Listed below are effective electron mass and density for 15 crystals of space group C2/m that contain oxygen. None of the values is measured, since all come from PBEsol calculations in Quantum ESPRESSO.

| crystal | electron mass (mₑ) | density (g/cm³) |
|---|---|---|
| Mg3Zn2O5 | 0.29 | 4.96 |
| Y2Si2O7 | 0.52 | 4.03 |
| V2Zn2O7 | 1.34 | 4.34 |
| Zn2GeSnO6 | 0.22 | 6.06 |
| MgAs2O6 | 0.43 | 3.96 |
| MgZn2CdSi2O8 | 0.31 | 5.26 |
| Sr2AgAuO4 | 1.32 | 7.37 |
| Ga4GeO8 | 0.26 | 5.60 |
| Sr2ZrSnO6 | 0.51 | 5.93 |
| NaCrO2 | 1.52 | 4.43 |
| ScTaO4 | 0.93 | 5.94 |
| Y2SiGeO7 | 0.48 | 4.37 |
| AlGaO3 | 0.32 | 4.76 |
| Mg5ZnO6 | 0.33 | 4.16 |
| ScGa2Cu3O6 | 0.59 | 5.70 |

Knowing the effective electron mass of a crystal in this table says little about its density. A similar effective electron mass does not imply a similar density. V2Zn2O7 and Sr2AgAuO4 have effective electron masses of 1.34 mₑ and 1.32 mₑ but densities of 4.34 g/cm³ and 7.37 g/cm³.